# Summary of maximum shift of a host atom and defect formation energy in point defects in crystals that contain selenium

Below are 10 point defects in crystals that contain selenium with their maximum shift of a host atom and defect formation energy, all computed at the PET-MAD-S 1.6 level using UPET.

| crystal | crystal structure | defect | max. shift of a host atom (Å) | defect formation energy (eV) |
|---|---|---|---|---|
| Mg2SeS | C2/m | S vacancy, −2.4% biaxial strain in the (11-20) plane, cell of 71 atoms | 0.3 | 3.924 |
| Pt3Se5S | – | Pt vacancy (next to 2 S and 4 Se), sheet, cell of 26 atoms | 2.3 | 3.514 |
| Cd2TeSe | P3m1 | Cd vacancy (next to 3 Se and 1 Te), cell of 35 atoms | 0.3 | 2.771 |
| MgSn2Pb3Se6 | P3m1 | Se vacancy (site 5 of 6), cell of 35 atoms | 0.4 | 2.689 |
| Cd5HgTeSe5 | P3m1 | Cd vacancy (site 1 of 5), cell of 35 atoms | 0.3 | 2.458 |
| In2Se3 | P6_1 | Se vacancy (site 1 of 3), cell of 29 atoms | 0.8 | 1.833 |
| In2TeSe | R-3m | Te-on-In antisite, cell of 28 atoms | 0.2 | 1.229 |
| Sn2Pb3SeS4 | Cm | Pb vacancy (site 2 of 3), cell of 29 atoms | 0.2 | 1.134 |
| Li2In2SeS3 | C2 | Se-on-S antisite (site 2 of 2), cell of 48 atoms | 0.1 | 0.242 |
| TaSe2 | – | Ta vacancy, sheet, cell of 35 atoms | 0.2 | 0.059 |

Crystals with a higher defect formation energy tend to have a larger maximum shift of a host atom as well. Compare the S vacancy in Mg2SeS and the Se vacancy in In2Se3: the S vacancy in Mg2SeS has the higher defect formation energy, 3.924 eV against 1.833 eV, yet its maximum shift of a host atom of 0.3 Å is smaller than the 0.8 Å found for the Se vacancy in In2Se3. Of all entries, the Pt vacancy in Pt3Se5S has the largest maximum shift of a host atom, at 2.3 Å, and the Se-on-S antisite in Li2In2SeS3 the smallest, at 0.1 Å. All defects are taken as neutral. Their energies refer to atoms exchanged with the pure elements.